This table lists 7 films that contain iron. For each one it gives the surface energy and mean nearest-neighbour distance. All values were calculated with SevenNet-l3i5 in SevenNet 0.13.0.

| crystal | crystal structure | film | surface energy (J/m²) | mean nearest-neighbour distance (Å) |
|---|---|---|---|---|
| FeCo(010) | Cmmm | 11.9 Å | 2.660 | 2.41 |
| TiFe2Sn(110) | Heusler | 6.3 Å | 1.287 | 2.51 |
| FeAsSe(010) | P2_1/c | 11.6 Å | 0.869 | 2.33 |
| BaFe2AsP(100) | I4mm | 3.9 Å | 1.094 | 2.39 |
| NaFe2Sb2(100) | I4/mmm | 5.2 Å | 0.715 | 2.65 |
| NbFe2(10-10) | P6_3/mmc | 4.1 Å | 1.979 | 2.39 |
| Mn2FeSn(100) | Ama2 | 4.2 Å | 1.012 | 2.50 |

In this set of crystals, the surface energy and the mean nearest-neighbour distance don't show a clear connection. Which crystal has the largest mean nearest-neighbour distance? That's NaFe2Sb2(100), at 2.65 Å. The smallest belongs to FeAsSe(010), at 2.33 Å.